# Computed values: density, lattice parameter a and formation energy of crystals of space group P3m1 that contain iodine

This table holds calculated density, lattice parameter a and formation energy for 6 crystals of space group P3m1 that contain iodine. The method was SevenNet-0, run in SevenNet 0.13.0. The column of mean atomic mass is not output of the calculations. It is taken from the formula.

```
crystal  density (g/cm³)  mean atomic mass (u)  a (Å)  formation energy (eV/atom)
Cu5AuI6             6.14                106.34  4.309                      -0.233
PdPtBiI            11.12                159.34  4.281                      -0.135
Hg2BiI              8.58                184.26  4.498                      -0.074
PdPtSbI             9.97                137.54  4.080                      -0.263
Cu2IBr              5.43                 83.47  4.159                      -0.292
Hg2AsI              8.18                150.75  4.297                      -0.020
```

Hg2BiI has the largest lattice parameter a in the table, at 4.498 Å. PdPtSbI has the smallest, at 4.080 Å. Crystals with a larger lattice parameter a mostly have a higher formation energy as well. Cu5AuI6 and PdPtBiI break the tendency. With 4.309 Å, the lattice parameter a of Cu5AuI6 is larger than the 4.281 Å of PdPtBiI. Its formation energy, -0.233 eV/atom, is lower than the -0.135 eV/atom of PdPtBiI. PdPtBiI and Hg2AsI have nearly the same lattice parameter a, 4.281 Å and 4.297 Å. Their formation energy differs clearly, -0.135 eV/atom against -0.020 eV/atom.